This table reports calculated volume per atom and shear modulus for 6 crystals of space group Cmcm that contain germanium. All values come from PET-OMAD-S calculations performed in UPET.

| crystal | volume per atom (Å³) | shear modulus (GPa) |
|---|---|---|
| BaGe2Sn | 26.7 | 18.6 |
| CaGe | 24.0 | 34.9 |
| SiGe2 | 21.7 | 44.8 |
| NbGe2 | 16.2 | 50.5 |
| YGe | 22.0 | 53.3 |
| Pt6Si2Ge | 15.6 | 57.5 |

The shear modulus ranges from 18.6 GPa for BaGe2Sn to 57.5 GPa for Pt6Si2Ge. The data suggest an inverse tendency: where the shear modulus is higher, the volume per atom is usually smaller. One departure from the trend concerns YGe and SiGe2. With 53.3 GPa against 44.8 GPa, YGe has the higher shear modulus, but its volume per atom (22.0 Å³) is larger than that of SiGe2 (21.7 Å³).